**Densities of states near the Fermi level across crystals that contain tungsten**

Below you'll find densities of states near the Fermi level for 15 crystals that contain tungsten. These are calculated values (PBEsol, run in CP2K). The atomic positions and cells were relaxed with r2SCAN first, and the calculations here were run on those structures. Mean atomic mass is just worked out from the formula, so it isn't a computed result like the other columns.

\begin{tabular}{lrrr}
\hline
crystal & structure & DOS within 0.2 eV of the Fermi level (states/eV per atom) & mean atomic mass (u) \\
\hline
NbW4 & I4/mmm & 0.34 & 165.7 \\
NbWSi2 & Pmc2\_1 & 0.65 & 83.2 \\
NiPtW2 & Pmm2 & 0.71 & 155.4 \\
Ta3WSi2 & Fmm2 & 0.73 & 130.5 \\
W2MoC3 & P-6m2 & 0.17 & 83.3 \\
Ta2WMoP4 & P3m1 & 0.42 & 95.7 \\
Na2TiWO6 & P4/mmm & 0.07 & 37.4 \\
AlW & P3m1 & 0.65 & 105.4 \\
W2Si3Ge & Cm & 0.12 & 87.4 \\
WMoAs2P2 & Cm & 0.19 & 81.9 \\
Zr3WSi2 & Fmm2 & 0.60 & 85.6 \\
AlW2C & P6\_3/mmc & 0.66 & 101.7 \\
Re7W3 & P3m1 & 0.92 & 185.5 \\
ZrWSi2 & Pmc2\_1 & 0.60 & 82.8 \\
Cr5W3 & Cmm2 & 0.72 & 101.4 \\
\hline
\end{tabular}

There is a general tendency for the density of states near the Fermi level to be higher where the mean atomic mass is higher, with some exceptions. NbW4 doesn't fit that tendency. Its mean atomic mass is higher than that of Cr5W3 (165.7 u against 101.4 u), yet its density of states near the Fermi level is lower (0.34 states/eV per atom against 0.72 states/eV per atom). The highest density of states near the Fermi level here belongs to Re7W3, at 0.92 states/eV per atom. The lowest density of states near the Fermi level belongs to Na2TiWO6, at 0.07 states/eV per atom.